# The mean nearest-neighbour distance, effective electron mass, band gap and effective hole mass of crystals that contain sodium

For 17 crystals that contain sodium, the mean nearest-neighbour distance, effective electron mass, band gap and effective hole mass were calculated with PBEsol using VASP 6.6.1 and are given below.

| crystal | structure | mean nearest-neighbour distance (Å) | electron mass (mₑ) | band gap (eV) | hole mass (mₑ) |
|---|---|---|---|---|---|
| NaLi2AgH8N4 | C2 | 1.3079 | 0.557 | 2.183 | 1.77 |
| NaLiNb2O6 | R3m | 1.9556 | 0.750 | 2.510 | 1.60 |
| NaScZr2O6 | Pmm2 | 2.0646 | 0.779 | 2.939 | 1.88 |
| Na3SbO4 | P-43n | 2.0675 | 0.402 | 2.267 | 3.16 |
| NaSbN2 | R-3m | 2.2500 | 0.194 | 1.625 | 1.73 |
| Na8Tl2Br2ClF7 | Pm | 2.4468 | 0.731 | 0.726 | 0.76 |
| Na3BrO | Pm-3m | 2.4629 | 0.292 | 1.906 | 1.34 |
| NaCaYCu2S4 | P-42m | 2.5084 | 0.328 | 1.249 | 1.43 |
| Na2ZnSe2 | Ibam | 2.6400 | 0.177 | 1.833 | 0.50 |
| KNaHCl | I-4m2 | 2.6603 | 0.792 | 3.580 | 4.48 |
| NaLiSe2 | P6_3/mmc | 2.6792 | 0.278 | 0.312 | 0.65 |
| NaAgCl2 | P3m1 | 2.7499 | 0.367 | 1.844 | 1.31 |
| Na4H3I | Pm-3m | 2.8127 | 0.494 | 2.848 | 1.29 |
| BaNa3LuSe4 | P-43m | 2.8149 | 0.303 | 2.283 | 1.16 |
| Na5BrCl4 | R-3m | 2.8200 | 0.371 | 4.135 | 1.17 |
| NaBiTe2 | R3m | 2.9344 | 0.361 | 0.864 | 0.29 |
| BaNa3Sr2P3 | Amm2 | 2.9966 | 0.367 | 1.153 | 0.30 |

With 2.9966 Å, BaNa3Sr2P3 shows the largest mean nearest-neighbour distance. NaLi2AgH8N4 shows the smallest, with 1.3079 Å. In most cases, the effective hole mass is smaller where the mean nearest-neighbour distance is larger. Compared with NaLiNb2O6, KNaHCl has a larger mean nearest-neighbour distance, 2.6603 Å against 1.9556 Å, and nevertheless a larger effective hole mass, 4.48 mₑ against 1.60 mₑ. Na2ZnSe2 (mean nearest-neighbour distance 2.6400 Å, effective hole mass 0.50 mₑ) and KNaHCl (mean nearest-neighbour distance 2.6603 Å, effective hole mass 4.48 mₑ) match in mean nearest-neighbour distance but not in effective hole mass.